Calculations with MACE-MPA-0 in MACE 0.3.16 gave the elastic constant C12 and formation energy for 7 crystals that contain tellurium, which are tabulated below.

| crystal | C12 (GPa) | formation energy (eV/atom) |
|---|---|---|
| EuTe (rock salt) | 11 | −1.714 |
| Na3TlTe3 (Pm-3m) | 12 | −0.582 |
| LiSbTe2 (R-3m) | 17 | −0.463 |
| LiAlTe2 (R3m) | 22 | −0.645 |
| MgTe (wurtzite) | 28 | −0.907 |
| CdPbTeSe (R3m) | 33 | −0.442 |
| Mg4TeO7 (F-43m) | 91 | −2.163 |

Within this set of crystals, the elastic constant C12 showed no clear dependence on the formation energy. The extremes of the formation energy were −0.442 eV/atom for CdPbTeSe and −2.163 eV/atom for Mg4TeO7.